The table below lists the effective hole mass, density and volume per atom of 11 crystals that contain aluminium, calculated with PBE in VASP.

| crystal | structure | hole mass (mₑ) | density (g/cm³) | volume per atom (Å³) |
|---|---|---|---|---|
| Al2Ga3In3N8 | P3m1 | 0.4 | 5.73 | 13.0 |
| Al3GaIn2Sb6 | C2 | 0.1 | 4.79 | 32.1 |
| NaAlSi2N4 | I-4 | 2.5 | 3.17 | 10.6 |
| VAl2SbO8 | P3m1 | 2.0 | 2.16 | 22.8 |
| AlGa3In2N6 | Pm | 0.3 | 5.87 | 13.0 |
| Al12Sb3As8P | Cm | 0.2 | 3.68 | 24.8 |
| Al3GaIn2P6 | P31m | 0.3 | 3.47 | 22.6 |
| CeAl2PbO6 | R32 | 1.7 | 7.45 | 11.1 |
| Al2Ag2TeSe3 | C2 | 0.3 | 4.92 | 26.7 |
| AlGaIn2P4 | P3m1 | 0.2 | 3.97 | 23.6 |
| LuYAl2O6 | P4/mmm | 0.8 | 6.81 | 10.1 |

The effective hole mass ranges from 0.1 mₑ for Al3GaIn2Sb6 to 2.5 mₑ for NaAlSi2N4. As a rule, the effective hole mass tends to be smaller where the volume per atom is larger.

An example that does not fit is VAl2SbO8, whose volume per atom (22.8 Å³) is larger than that of Al2Ga3In3N8 (13.0 Å³), although its effective hole mass (2.0 mₑ) is larger than that of Al2Ga3In3N8 (0.4 mₑ). Splitting the table helps here: 5 crystals contain indium, with a mean effective hole mass of 0.3 mₑ, while the other crystals average 1.2 mₑ. With 22.8 Å³ and 22.6 Å³, VAl2SbO8 and Al3GaIn2P6 are nearly equal in volume per atom, yet the effective hole mass is 2.0 mₑ for VAl2SbO8 and 0.3 mₑ for Al3GaIn2P6. Keep in mind that PBE usually gives slightly larger volumes than measured, so the densities come out slightly too low.